### Results for silicon vacancies in crystals that contain carbon: defect formation energy and gap between filled and empty levels

For 14 silicon vacancies in crystals that contain carbon, the defect formation energy and gap between filled and empty levels were calculated with PBE using VASP 6.6.1, and the results are gathered in the following table.

| crystal | crystal structure | defect | defect formation energy (eV) | gap between filled and empty levels (eV) |
|---|---|---|---|---|
| SiC7 | P-42m | Si vacancy, −1% biaxial strain in the (001) plane, cell of 31 atoms | 7.4 | 0.00 |
| Si7SnC8 | Pm | Si vacancy (site 5 of 7), cell of 31 atoms | 6.1 | 0.36 |
| Si2SnC3 | Cm | Si vacancy (site 1 of 4), cell of 23 atoms | 6.2 | 0.00 |
| Si10GeC | Cm | Si vacancy (site 9 of 10), cell of 35 atoms | 3.0 | 0.00 |
| HfSiC2 | R3m | Si vacancy, cell of 27 atoms | 6.5 | 0.00 |
| Si2CN4 | Aea2 | Si vacancy, cell of 27 atoms | 11.4 | 0.11 |
| TiSiC2 | P6_3mc | Si vacancy, cell of 31 atoms | 4.9 | 0.60 |
| SiC | R3m | Si vacancy (site 5 of 5), cell of 39 atoms | 6.2 | 0.42 |
| Si6GeC5 | P31m | Si vacancy (site 3 of 3), cell of 35 atoms | 2.7 | 0.04 |
| Si5Ge3C2 | C2 | Si vacancy (site 2 of 3), cell of 29 atoms | 2.0 | 0.00 |
| SiSnC2 | P3m1 | Si vacancy (site 1 of 2), cell of 31 atoms | 6.4 | 0.00 |
| TiSi5C6 | P3m1 | Si vacancy (site 1 of 5), cell of 47 atoms | 6.7 | 0.66 |
| HfTi2Si3C6 | P31m | Si vacancy, cell of 35 atoms | 6.7 | 0.09 |
| Si4Ge3C | Pm | Si vacancy (site 1 of 8), cell of 31 atoms | 1.6 | 0.00 |

Of all the crystals listed, the Si vacancy in Si2CN4 shows the highest defect formation energy (11.4 eV), while the lowest defect formation energy belongs to the Si vacancy in Si4Ge3C (1.6 eV). No clear relation between the gap between filled and empty levels and the defect formation energy emerges from these results. For the 4 crystals that contain germanium, the defect formation energy averages 2.3 eV, whereas for the remaining crystals it averages 6.9 eV.

Each defect is neutral, and its energy is calculated for atoms exchanged with the pure elements.